# A table of lattice parameter c, transverse speed of sound, effective hole mass and density for crystals of space group Pmn2_1

The table lists the lattice parameter c, transverse speed of sound, effective hole mass and density of 7 crystals of space group Pmn2_1, which I calculated with PBE in the unnamed code.

```
crystal     c (Å)  transverse speed of sound (km/s)  hole mass (mₑ)  density (g/cm³)
GaAlSb2     6.207                              2.50             0.1              4.7
LiAgCl2     6.584                              1.36             1.9              3.2
LiAgH2      5.042                              2.21             0.4              4.5
HfTiNi2Sn2  6.049                              2.87             0.7              8.8
OsAsP       6.089                              3.64             1.1             10.2
MgAg2SiS4   6.573                              2.17             1.1              3.7
FeTeS       5.858                              3.54             0.7              6.9
```

Crystals with a higher density mostly have a higher transverse speed of sound as well. One exception is HfTiNi2Sn2: its density is higher than that of FeTeS (8.8 g/cm³ against 6.9 g/cm³), yet its transverse speed of sound is lower (2.87 km/s against 3.54 km/s). Of all entries, OsAsP shows the highest transverse speed of sound, at 3.64 km/s, while the lowest transverse speed of sound belongs to LiAgCl2, at 1.36 km/s.